Calculations with r2SCAN in the unnamed plane-wave code provided the volume per atom, density and formation energy of the 7 crystals of space group Fm-3m collected in the following table.

```
crystal,volume per atom (Å³),density (g/cm³),formation energy (eV/atom)
Ba2ZrHfO6,14.723,7.2,-3.63
Rb3CeF6,23.647,3.6,-3.42
Na3CeF6,17.520,3.1,-3.26
Ba2TaAsO6,14.264,7.3,-2.67
Ba2RuBO6,11.414,7.0,-1.78
Cs2InCuCl6,26.723,4.1,-1.64
K2InAgCl6,27.843,3.1,-1.60
```

The table shows a tendency for the volume per atom to decrease as the density increases, such that crystals with a higher density mostly have a smaller volume per atom. One deviation concerns Cs2InCuCl6 and Na3CeF6. The density is higher for Cs2InCuCl6, at 4.1 g/cm³ against 3.1 g/cm³, but the volume per atom of Cs2InCuCl6, 26.723 Å³, is larger than that of Na3CeF6, 17.520 Å³. The higher density of Cs2InCuCl6 compared with Na3CeF6, despite its larger volume per atom, follows from its greater mean atomic mass, 66 u as opposed to 32 u. Density being mean atomic mass over volume per atom, the heavier atoms more than compensate for the additional space. A comparison of averages gives a mean density of 7.2 g/cm³ for the 3 crystals that contain oxygen, against 3.5 g/cm³ for all other entries. Calculations of this kind do not establish whether all of these crystals can be synthesized, and some of them exist only as theoretical structures.